**Calculated formation energy and mean nearest-neighbour distance of crystals that contain oxygen**

For this report I calculated the formation energy and mean nearest-neighbour distance of 9 crystals that contain oxygen, using MACE-MPA-0 in MACE 0.3.16, and the results are gathered in the table below. The column for mean atomic mass follows from the formula alone and did not need any calculation.

| crystal | mean atomic mass (u) | formation energy (eV/atom) | mean nearest-neighbour distance (Å) |
|---|---|---|---|
| Ba3SrCl4O2 (Cm) | 67 | -2.7037 | 2.708 |
| YCd4SbSO3 (P4mm) | 74 | -1.0956 | 2.341 |
| YCu3Bi2O6 (C2/m) | 66 | -1.5035 | 1.955 |
| KScPb2O6 (Amm2) | 59 | -1.5885 | 2.188 |
| Li2NbBiO6 (R3) | 41 | -1.9764 | 2.016 |
| ZnInAuO4 (R3m) | 63 | -0.9603 | 2.105 |
| LaSc3O6 (R3) | 37 | -3.6349 | 2.110 |
| Ca2ZrSnO6 (Fm-3m) | 39 | -2.7540 | 2.217 |
| Sr3ZnO4 (Cmmm) | 49 | -2.3813 | 2.391 |

In most cases a higher mean atomic mass goes with a higher formation energy. Ba3SrCl4O2 goes against this. Its mean atomic mass is higher than that of KScPb2O6 (67 u against 59 u), yet its formation energy is lower (-2.7037 eV/atom against -1.5885 eV/atom). The formation energy is highest for ZnInAuO4, at -0.9603 eV/atom, and lowest for LaSc3O6, at -3.6349 eV/atom.